This table holds the band gap and effective electron mass for 9 crystals that contain aluminium. None of it is measured: the numbers were computed with PBE, using CP2K 2026.2. Keep in mind that the geometries were taken from a PBEsol relaxation done beforehand.

```json
[
  {"crystal": "Sc3AlO6", "structure": "R3", "band gap (eV)": 4.42, "electron mass (mₑ)": 2.4},
  {"crystal": "ScAlO3", "structure": "C2/m", "band gap (eV)": 4.18, "electron mass (mₑ)": 1.3},
  {"crystal": "BaTiAl2O6", "structure": "P2_1/m", "band gap (eV)": 1.65, "electron mass (mₑ)": 1.0},
  {"crystal": "Al2B3N5", "structure": "R3m", "band gap (eV)": 2.70, "electron mass (mₑ)": 0.4},
  {"crystal": "Al2Ga3InP6", "structure": "P-4m2", "band gap (eV)": 1.45, "electron mass (mₑ)": 0.3},
  {"crystal": "Sc2Zn2AlInO8", "structure": "Cm", "band gap (eV)": 2.07, "electron mass (mₑ)": 0.3},
  {"crystal": "LuAlIn2O6", "structure": "R3", "band gap (eV)": 2.49, "electron mass (mₑ)": 0.3},
  {"crystal": "Al5Sb4As", "structure": "R3m", "band gap (eV)": 0.43, "electron mass (mₑ)": 0.1},
  {"crystal": "Ga3AlAs4", "structure": "Pm", "band gap (eV)": 0.72, "electron mass (mₑ)": 0.1}
]
```

On the whole, the band gap goes up as the effective electron mass goes up. Expect some exceptions. Take BaTiAl2O6 (effective electron mass 1.0 mₑ, band gap 1.65 eV) and LuAlIn2O6 (effective electron mass 0.3 mₑ, band gap 2.49 eV). The first has the larger effective electron mass, but its band gap is smaller, which goes against the trend.